### Calculated work function and density of states near the Fermi level of films that contain strontium

Below are work function and density of states near the Fermi level of 16 films that contain strontium, all computed with PBEsol using Quantum ESPRESSO 7.5.

```
crystal	crystal structure	film	work function (eV)	DOS within 0.2 eV of the Fermi level (states/eV per atom)
Sr2GaSnP2(100)	–	9 Å, Ga at the surface	3.145	0.257
BaSrCuO3(010)	Imm2	6.0 Å	3.230	0.337
SrCaSi4(11-20)	–	8 Å, Sr at the surface	3.365	0.349
Sr2VO4(001)	I4/mmm	6.3 Å	1.767	0.399
SrHfB2C2(11-20)	P-3m1	7.4 Å	2.623	0.405
Sr5Zn2Si5Ge3(11-20)	–	11 Å, Zn at the surface	3.361	0.435
BaSrSi4(100)	I-4m2	6.7 Å	3.275	0.449
SrCaNi4As4(010)	C2/m	4.1 Å	4.011	0.542
SrNi2As2(101)	–	8 Å, As at the surface	4.427	0.592
SrCu2N2(110)	P2/m	10.0 Å	3.555	0.685
SrMn2P2(11-20)	P-3m1	7.5 Å	3.358	0.694
SrFePdGe2(100)	I-4m2	4.2 Å	3.746	0.841
SrZrBi2(11-20)	R-3m	6.5 Å	3.611	0.906
Ba4Sr(100)	I4/m	10.8 Å	2.360	1.363
Ba3Sr(110)	Fm-3m	13.7 Å	2.490	1.401
SrCaLa2(11-20)	–	8 Å, Ca at the surface	2.855	1.864
```

In this set, the density of states near the Fermi level does not follow the work function in any clear way. The largest work function belongs to SrNi2As2(101) (4.427 eV), the smallest to Sr2VO4(001) (1.767 eV).